Formation energy, elastic constant C12, elastic constant C33 and elastic constant C11, crystals that contain oxygen

18 crystals that contain oxygen. Columns: formation energy, elastic constant C12, elastic constant C33 and elastic constant C11. Values calculated with MACE-MPA-0+D3(BJ), run in MACE 0.3.16.

```
crystal             formation energy (eV/atom)  C12 (GPa)  C33 (GPa)  C11 (GPa)
Zr2HfSnO8 (I-4)                        −3.1719     130.53      297.7        437
Na2TaNbO6 (P4/mmm)                     −2.7128      76.96      413.8        410
ScAl3O6 (R-3)                          −3.3093     122.74      318.3        390
ZrHfSiGeO8 (I-4m2)                     −3.0804      77.22      451.2        367
HfAl2PbO6 (P4/mmm)                     −2.7220     140.22      290.6        299
Lu3GaO6 (R3)                           −3.4123     148.29      205.2        290
YScO3 (R32)                            −3.7232     141.30      198.6        284
Yb2SO (P4/mmm)                         −2.6309     103.12      231.3        187
LaLuO3 (P-3m1)                         −3.7026     147.31      151.1        181
ScAlBi2O6 (P-6m2)                      −2.3512     121.84      214.5        174
NaBiO3 (R3c)                           −1.3485      73.85      133.5        167
Mg3ZnSi2O8 (P-3m1)                     −2.7541      97.73      341.2        153
CaZn2O3 (P3m1)                         −1.9743      90.92      175.8        142
CsLiNb2O6 (R3)                         −2.5825      63.74       48.6        142
MgPbO2 (P4mm)                          −1.8096      92.03       33.0        125
Cs2MgS2O6 (R-3m)                       −2.0093      46.49       44.0        109
Na2InAgO2 (I4mm)                       −0.9413      11.85       65.5         83
CsNaSeO4 (P-3m1)                       −1.5169      25.41       89.5         42
```

Where the elastic constant C12 is higher, the formation energy is mostly lower. ScAlBi2O6 vs ZrHfSiGeO8: the elastic constant C12 of ScAlBi2O6 is higher (121.84 GPa vs 77.22 GPa), its formation energy higher (−2.3512 eV/atom vs −3.0804 eV/atom). Contrary to the trend. 4 crystals contain sodium. Their mean formation energy is −1.6299 eV/atom, against −2.8024 eV/atom for the rest.

Not all of these crystals are necessarily makeable. This type of calculation does not decide that, and some exist only on paper.